Below are 6 crystals of space group C2/m with their net spin moment per atom and density of states near the Fermi level, all computed at the LDA level using GPAW. Prior to these calculations, each structure was relaxed using PBE.

| crystal | net moment per atom (μB) | DOS within 0.2 eV of the Fermi level (states/eV per atom) |
|---|---|---|
| CoRh | 0.9 | 1.8 |
| TiCu | 0.0 | 1.4 |
| FeNi3 | 1.1 | 1.3 |
| FeAu3 | 0.8 | 0.8 |
| Cr3Se4 | 1.4 | 0.4 |
| Sr2HfRuO6 | 0.2 | 0.3 |

Here the net spin moment per atom does not follow the density of states near the Fermi level in any obvious way. In this set, the net spin moment per atom is largest for Cr3Se4 (1.4 μB) and smallest for TiCu (0.0 μB).